# Films that contain lead: density of states near the Fermi level and work function

Below, 14 films that contain lead with their density of states near the Fermi level and work function, each value calculated at the PBEsol level in GPAW. All calculations use structures relaxed previously with PBE.

\begin{tabular}{lrrrr}
\hline
crystal & crystal structure & film & DOS within 0.2 eV of the Fermi level (states/eV per atom) & work function (eV) \\
\hline
GePb(110) & zinc blende & 6.8 Å & 0.431 & 4.471 \\
MgPb(11-20) & R-3m & 8.9 Å & 0.523 & 3.726 \\
Cu2Au2Sn3Pb(010) & – & 11 Å, Pb at the surface & 0.543 & 4.198 \\
Pt4Si2GePb(010) & – & 12 Å, Pb at the surface & 0.425 & 4.184 \\
Ru4Si2GePb(100) & – & 10 Å, Pb at the surface & 0.849 & 4.162 \\
SiGe2Pb(11-20) & R3m & 6.3 Å & 0.277 & 4.201 \\
RhPb2(101) & I4/mcm & 6.7 Å & 0.613 & 4.045 \\
PbBi(110) & P4/mmm & 5.0 Å & 0.471 & 3.504 \\
Cu4PbSb(001) & – & 12 Å, Pb at the surface & 0.373 & 4.076 \\
GeSn2Pb(11-20) & P3m1 & 9.2 Å & 0.375 & 3.993 \\
GaHg2PtPb2(11-20) & R-3m & 9.5 Å & 0.413 & 4.193 \\
PbBi2Sb(11-20) & – & 9 Å, Pb at the surface & 0.611 & 3.761 \\
AgPb(110) & CsCl type & 15.5 Å & 0.465 & 4.096 \\
Mg3Cd2Pb(110) & – & 8 Å, Pb at the surface & 0.335 & 3.917 \\
\hline
\end{tabular}

Work function and density of states near the Fermi level show no clear relation in this table. With work function at 4.198 eV and 4.201 eV, Cu2Au2Sn3Pb(010) and SiGe2Pb(11-20) are almost equal there, yet their density of states near the Fermi level differs: 0.543 states/eV per atom against 0.277 states/eV per atom.